### Hydrogen interstitials in crystals that contain sulfur: defect formation energy and maximum gap near the Fermi level

The calculations used PBE+D3(BJ) as implemented in VASP. They were carried out for 8 hydrogen interstitials in crystals that contain sulfur. The table gives the resulting defect formation energy and maximum gap near the Fermi level.

```json
[
  {"crystal": "Ga4TeSe2S", "crystal structure": "P3m1", "defect": "H interstitial, cell of 33 atoms", "defect formation energy (eV)": 1.7, "max. gap near the Fermi level (eV)": 0.211},
  {"crystal": "Sb4Te3S3", "crystal structure": "R3m", "defect": "H interstitial, cell of 31 atoms", "defect formation energy (eV)": 1.2, "max. gap near the Fermi level (eV)": 0.288},
  {"crystal": "WMoS4", "crystal structure": "R3m", "defect": "H interstitial, cell of 25 atoms", "defect formation energy (eV)": 1.6, "max. gap near the Fermi level (eV)": 0.445},
  {"crystal": "Mo4Se3S5", "crystal structure": "Pm", "defect": "H interstitial, cell of 25 atoms", "defect formation energy (eV)": 1.2, "max. gap near the Fermi level (eV)": 0.452},
  {"crystal": "MoSeS", "crystal structure": "P-6m2", "defect": "H interstitial, cell of 25 atoms", "defect formation energy (eV)": 0.9, "max. gap near the Fermi level (eV)": 0.518},
  {"crystal": "Hf4TiS10", "crystal structure": "C2/m", "defect": "H interstitial, cell of 31 atoms", "defect formation energy (eV)": 0.3, "max. gap near the Fermi level (eV)": 0.542},
  {"crystal": "ZrHfSn2S8", "crystal structure": "P3m1", "defect": "H interstitial, cell of 37 atoms", "defect formation energy (eV)": 0.6, "max. gap near the Fermi level (eV)": 0.702},
  {"crystal": "Sb2SeSI2", "crystal structure": "Pmn2_1", "defect": "H interstitial, cell of 25 atoms", "defect formation energy (eV)": 1.2, "max. gap near the Fermi level (eV)": 1.107}
]
```

The defect formation energy ranges from 0.3 eV for the H interstitial in Hf4TiS10 to 1.7 eV for the H interstitial in Ga4TeSe2S. Crystals with a higher defect formation energy mostly have a smaller maximum gap near the Fermi level. Compare the H interstitial in Sb2SeSI2 with the H interstitial in MoSeS. The H interstitial in Sb2SeSI2 has the higher defect formation energy of the two, 1.2 eV against 0.9 eV. Its maximum gap near the Fermi level is still larger, 1.107 eV against 0.518 eV. This pair is an exception.

The defects are neutral. Their energies refer to atoms exchanged with the pure elements.